**Table of maximum zone-centre phonon frequency without LO shift and elastic constant C12 for crystals that contain lead**

Using UPET 0.3.1 at the PET-MAD-S 1.6 level, we calculated the maximum zone-centre phonon frequency without LO shift and elastic constant C12 of 9 crystals that contain lead. The results are tabulated below.

```
crystal	max. phonon at Γ, no LO shift (cm⁻¹)	C12 (GPa)
Ge5Pb3 (P3m1)	260.32	22
CdPbTe2 (P3m1)	140.15	22
Sn2Pb3Se3S2 (R-3m)	221.79	30
KLiPbN2 (P-4m2)	473.51	32
Cu2GePbSe4 (I-4)	232.00	46
MoPb2 (P6_222)	155.88	52
Cu2HgPbS4 (I-42m)	296.94	56
SnPbO3 (cubic perovskite)	678.73	99
Si3Pb3N8 (R-3m)	787.55	117
```

Si3Pb3N8 tops the table for maximum zone-centre phonon frequency without LO shift with 787.55 cm⁻¹, while CdPbTe2 comes last with 140.15 cm⁻¹. On the whole, the maximum zone-centre phonon frequency without LO shift tends to rise with the elastic constant C12. For MoPb2 and Ge5Pb3 the pattern is reversed: MoPb2 has the higher elastic constant C12 (52 GPa vs 22 GPa) but the lower maximum zone-centre phonon frequency without LO shift (155.88 cm⁻¹ vs 260.32 cm⁻¹).